### Maximum shift of a host atom, density of states near the Fermi level and defect formation energy for vanadium vacancies, as calculated

We list below the maximum shift of a host atom, density of states near the Fermi level and defect formation energy of 8 vanadium vacancies. None of these numbers is measured: all come from PBEsol calculations run in the unnamed plane-wave code.

| crystal | crystal structure | defect | max. shift of a host atom (Å) | DOS within 0.4 eV of the Fermi level (states/eV per atom) | defect formation energy (eV) |
|---|---|---|---|---|---|
| VNi2 | Immm | V vacancy, cell of 26 atoms | 0.20 | 0.98 | 2.1 |
| V15Ru | Pm-3m | V vacancy (site 3 of 4), cell of 31 atoms | 0.12 | 1.37 | 2.8 |
| V5Ga2C3 | R-3m | V vacancy (site 3 of 3), cell of 39 atoms | 0.07 | 0.47 | 3.2 |
| V4W3 | I4/mmm | V vacancy (site 2 of 2), cell of 34 atoms | 0.08 | 1.03 | 3.5 |
| V3Mo5 | Im-3m | V vacancy, cell of 31 atoms | 0.04 | 0.76 | 3.6 |
| Ta2V3Mn | R-3m | V vacancy, cell of 23 atoms | 0.13 | 0.86 | 3.7 |
| NbVN2 | P-6 | V vacancy (site 3 of 3), cell of 35 atoms | 0.13 | 0.31 | 4.8 |
| Ta3V3B4 | P2/m | V vacancy (6-fold site), cell of 29 atoms | 0.10 | 0.47 | 5.2 |

The maximum shift of a host atom and the density of states near the Fermi level do not appear to be related in any clear way here. The maximum shift of a host atom ranges from 0.04 Å for the V vacancy in V3Mo5 up to 0.20 Å for the V vacancy in VNi2.

Defect energies are for atoms exchanged with the pure elements, and the defects are neutral.